Table of formation energy, density and mean nearest-neighbour distance for crystals that contain tin

The table below lists the formation energy, density and mean nearest-neighbour distance of 15 crystals that contain tin, which we calculate with PBEsol in VASP. The mean atomic mass needs no calculation, since the formula fixes it.

| crystal | structure | formation energy (eV/atom) | mean atomic mass (u) | density (g/cm³) | mean nearest-neighbour distance (Å) |
|---|---|---|---|---|---|
| In3CuSn | Cm | 0.06 | 105.3 | 7.692 | 2.877 |
| Si12GeSnC10 | Amm2 | 0.01 | 27.0 | 3.798 | 1.942 |
| GaFe6Sn | P4/mmm | −0.04 | 65.4 | 8.777 | 2.549 |
| Cu2SnSb | P-6m2 | −0.05 | 91.9 | 8.182 | 2.599 |
| Au7Pd2Sn3 | P3m1 | −0.15 | 162.3 | 15.057 | 2.789 |
| Mg2Sn | antifluorite | −0.22 | 55.8 | 3.627 | 2.919 |
| GeSnPCl | R3m | −0.27 | 64.4 | 4.728 | 2.729 |
| PtSn3Se4S4 | C2/m | −0.40 | 82.9 | 5.693 | 2.509 |
| CdSnS2 | P4/mmm | −0.48 | 73.8 | 5.681 | 2.778 |
| In2Cd3SnO8 | Cm | −1.36 | 58.1 | 6.763 | 2.108 |
| Na8GeSnO6 | P1 | −1.46 | 29.5 | 3.060 | 2.123 |
| ZrGe2SnO6 | Fm-3m | −1.64 | 45.1 | 5.646 | 2.183 |
| Zn4Si2GeSnO12 | R3 | −1.91 | 35.1 | 5.897 | 1.891 |
| Mg2GeSnO6 | Pm | −2.03 | 33.6 | 4.918 | 1.911 |
| Sr3HfSnO7 | I4mm | −2.90 | 56.0 | 6.484 | 2.166 |

Mg2Sn shows the largest mean nearest-neighbour distance in the table, at 2.919 Å, while Zn4Si2GeSnO12 has the smallest, at 1.891 Å. As a rule, where the mean nearest-neighbour distance is larger, the mean atomic mass is higher too. The tendency does not hold for Mg2Sn and PtSn3Se4S4. With 2.919 Å against 2.509 Å, Mg2Sn has the larger mean nearest-neighbour distance, yet its mean atomic mass (55.8 u) is lower than that of PtSn3Se4S4 (82.9 u). With 2.789 Å and 2.778 Å, Au7Pd2Sn3 and CdSnS2 hardly differ in mean nearest-neighbour distance. Their mean atomic masses, 162.3 u and 73.8 u, differ clearly.